**Crystals of space group C2/m compared by density and maximum atomic spin moment**

We calculated the density and maximum atomic spin moment of 19 crystals of space group C2/m with PBE, running the calculations in the unnamed code. The table gathers the results. The mean atomic mass was not calculated in the usual sense. You can get it from the formula alone.

```
crystal,mean atomic mass (u),density (g/cm³),max. spin moment of an atom (μB)
Fe2NiPt,91.37,11.873,2.788
RbKDy2S4,72.23,4.427,4.814
HfRuSn2O6,61.30,7.692,0.987
KHf2RuO6,59.31,6.440,0.592
Cd3CuO4,58.10,7.585,0.565
Fe3Ni4,57.47,8.446,2.675
Fe3Ni2,56.98,8.239,2.627
Hf2TiNbO8,52.15,7.114,0.412
Nb4VN5,49.26,7.829,0.268
Cr3S4,40.60,3.997,2.908
MnRu3O8,40.51,6.500,2.281
CuCrO2,36.88,5.551,2.340
Ca4VPS8,35.62,2.739,0.568
K2CuF4,31.10,3.254,0.699
NaFeO2,27.71,4.236,3.625
VO2,27.65,4.019,0.897
Cu2P2O7,27.37,3.865,0.633
K2MgMnF6,27.14,3.122,4.189
V6O13,27.03,3.856,0.735
```

The highest density belongs to Fe2NiPt (11.873 g/cm³), the lowest to Ca4VPS8 (2.739 g/cm³). A crystal with a higher density will, more often than not, also have a higher mean atomic mass. Not every pair follows this rule. Nb4VN5 has a higher density than RbKDy2S4 (7.829 g/cm³ against 4.427 g/cm³), yet its mean atomic mass is lower: 49.26 u against 72.23 u. It may seem odd that RbKDy2S4 is less dense than Nb4VN5 even though its atoms are heavier. The reason is that they take up more room, with a volume per atom of 27.1 Å³ against 10.4 Å³. The 3 crystals that contain nickel have a mean density of 9.519 g/cm³. For the others the mean is 5.139 g/cm³.